Each row is one of 14 point defects in crystals that contain oxygen, and the columns give the gap between filled and empty levels, outward shift of the neighbours and maximum shift of a host atom. The numbers are calculated, using PBEsol as implemented in VASP 6.6.1.

```
crystal     crystal structure                                                                               defect  gap between filled and empty levels (eV)  mean outward shift of neighbours (Å)  max. shift of a host atom (Å)
LaYNb2O8                   C2                                           Nb vacancy (site 1 of 2), cell of 23 atoms                                     0.521                                 -0.51                          1.854
SnSiO4                   Cmmm                                            O vacancy (4-fold site), cell of 23 atoms                                     2.251                                 -0.22                          0.830
NbPO5                  P4/nmm                                                          P vacancy, cell of 27 atoms                                     0.000                                 -0.19                          0.378
MgZnO2                  P-3m1                                           O vacancy (next to 6 Zn), cell of 47 atoms                                     0.933                                 -0.08                          0.080
Hf2SiGeO8                 I-4                                    Ge-on-Hf antisite (site 2 of 2), cell of 24 atoms                                     1.801                                 -0.04                          0.077
Mg3ZnO4                  Pmm2  O vacancy (site 1 of 4), +0.75% biaxial strain in the (010) plane, cell of 31 atoms                                     1.727                                 -0.02                          0.123
W3MoO12                  P4mm                                     Mo-on-W antisite (site 1 of 3), cell of 32 atoms                                     0.154                                 -0.01                          0.015
ZrHf3O8                  Pmmm                                    Zr-on-Hf antisite (site 3 of 3), cell of 24 atoms                                     3.616                                  0.01                          0.016
Ca6SeSO4                P-3m1                                            O vacancy (site 2 of 2), cell of 35 atoms                                     0.514                                  0.10                          0.103
Na3Ag3I2O2              P-4m2                                          Ag vacancy (10-fold site), cell of 29 atoms                                     0.000                                  0.12                          0.135
Mg4ZnCdO6               P-3m1                                    Cd-on-Mg antisite (site 2 of 2), cell of 48 atoms                                     1.778                                  0.12                          0.131
KNaTiO3                  C2/c                                                          K vacancy, cell of 35 atoms                                     0.000                                  0.14                          0.194
Zr3SiO8                 P-43m                                                         Si vacancy, cell of 47 atoms                                     0.000                                  0.27                          0.273
BaCaW2O8                  I-4                                     Ca-on-W antisite (site 2 of 2), cell of 24 atoms                                     3.274                                  0.48                          1.007
```

Sorting by gap between filled and empty levels tells you little about the outward shift of the neighbours. The two don't follow each other in any obvious way in this set. The outward shift of the neighbours is largest for the Ca-on-W antisite in BaCaW2O8 (0.48 Å) and smallest for the Nb vacancy in LaYNb2O8 (-0.51 Å).